Calculated maximum atomic spin moments of crystals that contain iron

In a series of VASP calculations with rev-vdW-DF2, the maximum atomic spin moments were determined for 11 crystals that contain iron, and the table summarizes the outcome. The crystal structures were taken from an earlier relaxation with PBEsol. The mean atomic mass in the table is not a result of the calculations but follows directly from the chemical formula.

\begin{tabular}{lrrr}
\hline
crystal & structure & max. spin moment of an atom (μB) & mean atomic mass (u) \\
\hline
LiFeAs & P4/nmm & 0.31 & 45.90 \\
ScHfFe4 & F-43m & 1.66 & 74.47 \\
Fe3Ni & Cu3Au type & 1.71 & 56.56 \\
FeCoNi2 & Pmmm & 2.29 & 58.04 \\
FeNi & P4/mmm & 2.48 & 57.27 \\
FeRhSi & P-62m & 2.49 & 62.28 \\
Fe9Pd2Pt & P4/mmm & 2.67 & 75.88 \\
Fe3Ni2Pt & Pmma & 2.71 & 80.00 \\
FeNi3 & Cu3Au type & 2.82 & 57.98 \\
Fe3Ni5Pt8 & Amm2 & 2.92 & 126.35 \\
MnFeNiPt & P4mm & 3.38 & 91.14 \\
\hline
\end{tabular}

A general tendency emerges from the data, in that a larger maximum atomic spin moment is usually found in crystals with a higher mean atomic mass. One pair that departs from this trend is ScHfFe4 and FeNi. Although the mean atomic mass of ScHfFe4 is higher (74.47 u compared with 57.27 u), its maximum atomic spin moment of 1.66 μB is smaller than the 2.48 μB found for FeNi. The 4 crystals that contain platinum have a mean maximum atomic spin moment of 2.92 μB, while the remaining crystals average 1.97 μB.